## Computed volume per atom and density: crystals that contain gallium

For 12 crystals that contain gallium, volume per atom and density were calculated with SevenNet-0+D3(BJ) in SevenNet and are tabulated below. The column of mean atomic mass needs no calculation, since the formula fixes it.

| crystal | structure | volume per atom (Å³) | mean atomic mass (u) | density (g/cm³) |
|---|---|---|---|---|
| AlGaO3 | R-3 | 9.3 | 28.9 | 5.2 |
| Mg2GaAgSe4 | I-42m | 25.3 | 67.8 | 4.4 |
| Ga2TeSe | R3m | 27.1 | 86.5 | 5.3 |
| Ga3InAs4 | Cc | 24.2 | 78.0 | 5.3 |
| Ga4Sb3As | Amm2 | 27.2 | 89.9 | 5.5 |
| GaInP2 | P3m1 | 22.8 | 61.6 | 4.5 |
| Ga4TeSe3 | P2/m | 25.9 | 80.4 | 5.2 |
| GaAlAs2 | R3m | 22.8 | 61.6 | 4.5 |
| ScZnGaO4 | R3m | 11.5 | 34.9 | 5.1 |
| Ga3In3Se4S2 | Cm | 26.1 | 77.8 | 5.0 |
| Al3Ga5Se6S2 | P3m1 | 24.0 | 60.5 | 4.2 |
| Lu2AlGaO6 | R3 | 11.3 | 54.3 | 8.0 |

- Broadly, a crystal with a larger volume per atom also has a higher mean atomic mass.
- An exception: Al3Ga5Se6S2 has the larger volume per atom (24.0 Å³ against 22.8 Å³ for GaInP2) but a lower mean atomic mass (60.5 u against 61.6 u).
- The 3 crystals that contain oxygen have a mean volume per atom of 10.7 Å³, the others one of 25.0 Å³.
- Values of volume per atom run from 9.3 Å³ (AlGaO3) up to 27.2 Å³ (Ga4Sb3As).

Such calculations do not establish that each crystal can be made, and some of them exist only on paper.